### Table of band gaps for crystals that contain nitrogen

This table lists the band gaps of 15 crystals that contain nitrogen, calculated with PBE in ABINIT. The structures used here come from an earlier relaxation with PBEsol. No calculation is needed for the mean atomic mass, since the formula fixes it.

| crystal | structure | mean atomic mass (u) | band gap (eV) |
|---|---|---|---|
| YAl4GaN6 | Cm | 29.2 | 2.79 |
| ScGaN2 | P3m1 | 35.7 | 2.20 |
| Si3N4 | P6_3/m | 20.0 | 4.31 |
| AlGaBN3 | P3m1 | 24.9 | 2.90 |
| Y2InN3 | P-3m1 | 55.8 | 1.30 |
| HfVN2 | P-6m2 | 64.4 | 0.00 |
| Y2GaInN4 | R3m | 52.3 | 1.08 |
| Y2GaAsN4 | Pm | 47.3 | 0.65 |
| Sc3GaN4 | Pm | 32.6 | 1.13 |
| TaN | WC type | 97.5 | 0.00 |
| HfMoCN | R3m | 75.1 | 0.00 |
| CdSiN2 | R3m | 42.1 | 0.00 |
| YGaN2 | P-3m1 | 46.7 | 0.34 |
| Sc3GaN4 | Cmmm | 32.6 | 0.51 |
| HfTaNbN3 | Imm2 | 82.4 | 0.00 |

The 3 crystals that contain hafnium have a mean band gap of 0.00 eV, the others one of 1.43 eV. On the whole, a larger band gap goes along with a lower mean atomic mass in this table. Compare Y2InN3 with CdSiN2. Although the band gap of Y2InN3 is larger (1.30 eV against 0.00 eV), its mean atomic mass is higher, at 55.8 u against 42.1 u. Not all of these crystals are necessarily possible to make. Calculations of this kind can't tell, and some of them exist only on paper.